# Values of bulk modulus, shear modulus and band gap for crystals that contain yttrium

Listed here are 10 crystals that contain yttrium together with their bulk modulus, shear modulus and band gap. All values were obtained from PBEsol calculations carried out in the unnamed plane-wave code.

| crystal | bulk modulus (GPa) | shear modulus (GPa) | band gap (eV) |
|---|---|---|---|
| LuYCu2 (Heusler) | 83 | 41 | 0.000 |
| YAl2InN4 (P-42m) | 155 | 55 | 1.313 |
| Y2Al3SiSn (Cm) | 81 | 55 | 0.000 |
| YAl6GaIn4N12 (P1) | 164 | 75 | 1.597 |
| LuYTa2O8 (C2) | 168 | 77 | 4.017 |
| Y2AlN3 (Immm) | 180 | 101 | 0.564 |
| YAl3O6 (R3) | 196 | 106 | 5.006 |
| Y2ScAlN4 (R3m) | 192 | 114 | 0.157 |
| YSc2N3 (P2_1/m) | 193 | 145 | 0.000 |
| YHf2B6 (R-3m) | 230 | 225 | 0.000 |

Across the table, the bulk modulus is usually higher where the shear modulus is higher. Compared with LuYCu2, Y2Al3SiSn has a higher shear modulus (55 GPa versus 41 GPa) but a lower bulk modulus (81 GPa versus 83 GPa), contrary to the general pattern. The highest bulk modulus belongs to YHf2B6 (230 GPa), the lowest to Y2Al3SiSn (81 GPa). With PBEsol, calculated band gaps tend to fall below the measured values. From calculations alone, it cannot be told whether all of these crystals can be made, and a number of them exist only on paper.